Crystals of two elements: Debye temperature, Young's modulus and elastic constant C12

We calculate the Debye temperature, Young's modulus and elastic constant C12 of 7 crystals of two elements with LDA, using Quantum ESPRESSO, and collect the results in the table below.

```
crystal,elastic Debye temperature (K),Young's modulus (GPa),C12 (GPa)
NbC (WC type),559.59,292,187.6
TiRe (CsCl type),359.05,248,186.2
ScPd3 (Cu3Au type),374.72,205,156.1
ScN (zinc blende),497.12,123,143.7
SrTe (rock salt),217.77,59,10.6
CaCl2 (fluorite),299.69,47,21.9
Li2Y (cubic Laves),219.80,24,20.0
```

Of all crystals in the table, NbC has the highest elastic constant C12 (187.6 GPa) and SrTe the lowest (10.6 GPa). In most cases, a higher Young's modulus goes together with a higher elastic constant C12. The tendency does not hold for SrTe and CaCl2. With 59 GPa against 47 GPa, SrTe has the higher Young's modulus, yet its elastic constant C12 (10.6 GPa) is lower than that of CaCl2 (21.9 GPa).